# Computed elastic constant C12, elastic constant C33, longitudinal speed of sound and maximum zone-centre phonon frequency without LO shift for crystals of three elements

This table collects calculated elastic constant C12, elastic constant C33, longitudinal speed of sound and maximum zone-centre phonon frequency without LO shift for 13 crystals of three elements, obtained with MACE-MPA-0 in MACE.

| crystal | structure | C12 (GPa) | C33 (GPa) | longitudinal speed of sound (km/s) | max. phonon at Γ, no LO shift (cm⁻¹) |
|---|---|---|---|---|---|
| GaIn2Sb3 | I-4m2 | 17.97 | 60.4 | 3.60 | 188.27 |
| Nb2BO | R-3m | 187.85 | 346.6 | 6.80 | 506.80 |
| MnNi6Pd | P4/mmm | 148.74 | 252.2 | 5.78 | 242.59 |
| Zn2GaNi3 | P4/mmm | 98.55 | 151.1 | 4.88 | 220.37 |
| Zr2VN3 | I4/mmm | 170.69 | 398.7 | 7.57 | 573.67 |
| Zn2CuO3 | P6_3mc | 118.39 | 176.5 | 5.47 | 469.42 |
| MnFeNi2 | I-4m2 | 146.37 | 203.6 | 5.81 | 241.95 |
| TiWC | P3m1 | 182.25 | 487.1 | 6.14 | 544.17 |
| Mg5HgO6 | P4/mmm | 66.71 | 149.7 | 6.27 | 587.56 |
| In2TeSe | P4/mmm | 35.30 | 47.5 | 3.12 | 82.89 |
| In4As3P | I-42m | 48.72 | 74.8 | 4.14 | 296.41 |
| NiPO4 | P3_121 | 19.06 | 38.6 | 4.06 | 879.38 |
| ScInN2 | P4/nmm | 65.18 | 256.9 | 6.89 | 588.66 |

A higher elastic constant C33 mostly goes with a higher elastic constant C12 in this table. ScInN2 has a higher elastic constant C33 than Zn2CuO3, 256.9 GPa against 176.5 GPa. Its elastic constant C12 is nevertheless lower, 65.18 GPa against 118.39 GPa. Although MnNi6Pd and ScInN2 are close in elastic constant C33 (252.2 GPa against 256.9 GPa), their elastic constants C12 are 148.74 GPa and 65.18 GPa.